### Calculated values: elastic constant C11, shear modulus and band gap of crystals that contain cadmium

Calculation setup: WC, code SIESTA 5.4.2. The table gives elastic constant C11, shear modulus and band gap for 20 crystals that contain cadmium.

```
crystal        structure  C11 (GPa)  shear modulus (GPa)  band gap (eV)
Cd3PbTe4           P-43m         49                  3.0           0.46
Zn3CdS4             P3m1        117                 26.3           1.68
ZnCd3S4            P-43m         84                 20.5           1.35
CdSe           rock salt        150                 32.1           0.00
CdTe           rock salt        131                 25.4           0.00
CdSe         zinc blende         66                 14.7           0.60
CdSnSb2            I-42d         58                 17.6           0.00
CaCdPF            P4/nmm        136                 30.3           1.33
Zn3CdSeS3           P3m1        102                 22.8           0.81
Cd3TeS2            I-4m2         83                 14.3           0.58
CdHgSeS             P3m1         77                 12.5           0.00
Cd2Rh             P4/mmm        191                 48.6           0.00
HfCdN2          I4_1/amd        347                 92.2           0.66
CdS             wurtzite         91                 16.7           1.28
ZnCd3Se4           P-43m         72                 17.6           0.72
ZnCd3Te4           P-43m         57                 13.3           0.80
Cd3BN3            P4/mmm        210                 34.9           0.00
Zn3Cd2Se2S3          R3m         88                 20.1           0.82
CdSe2               Pa-3         87                 20.6           0.62
MgCdO2             P-4m2        159                 26.2           1.00
```

Crystals with a higher shear modulus tend to have a higher elastic constant C11 as well, though not without exceptions. The tendency breaks for CdSnSb2 and Cd3TeS2. Although the shear modulus of CdSnSb2 (17.6 GPa) is higher than that of Cd3TeS2 (14.3 GPa), the elastic constant C11 of CdSnSb2 (58 GPa) is lower than that of Cd3TeS2 (83 GPa).

The elastic constant C11 of HfCdN2 is the highest in the set (347 GPa), and that of Cd3PbTe4 is the lowest (49 GPa). Elastic constant C11 decreases steadily down the group: ZnCd3S4 84 GPa, ZnCd3Se4 72 GPa, ZnCd3Te4 57 GPa.